The numbers in this table are calculated, not measured: net spin moments per atom for 16 crystals that contain cobalt, from PBEsol runs in GPAW 26.7.0. Mean atomic mass is worked out from the formula, not computed in the runs.

| crystal | net moment per atom (μB) | mean atomic mass (u) |
|---|---|---|
| Sr2MnCoO6 (P4/mmm) | 0.52 | 39 |
| La2AlCoO6 (P4/mmm) | 0.11 | 46 |
| Mn2Co2N (P4/mmm) | 1.16 | 48 |
| Co2Ni2Si3Ge (Amm2) | 0.07 | 49 |
| Fe3Co3Si2 (R3m) | 1.31 | 50 |
| TiCo2Ni (P4/mmm) | 0.42 | 56 |
| Fe9Co5Ni2 (P4/mmm) | 2.15 | 57 |
| MnCoNi6 (Pmm2) | 1.05 | 58 |
| ZnCo3NiCu3 (P-6m2) | 0.62 | 61 |
| FeCoNiPd (Pmm2) | 1.35 | 70 |
| Co2CuRu (Imm2) | 0.76 | 71 |
| AlCoCuIr (P3m1) | 0.29 | 85 |
| Co3Sn2TeSe (R3m) | 0.09 | 89 |
| Fe2CoNi2Pt3 (Fmm2) | 1.20 | 109 |
| CoCuPt2 (P2/m) | 0.56 | 128 |
| Fe3Co2Pt7 (P-4m2) | 1.25 | 138 |

The net spin moment per atom runs from 0.07 μB for Co2Ni2Si3Ge up to 2.15 μB for Fe9Co5Ni2. Net spin moment per atom and mean atomic mass look unrelated in this set, at least as far as we can tell from the table. Among the crystals, 5 contain iron. Their mean net spin moment per atom is 1.45 μB, against 0.51 μB for the remaining ones.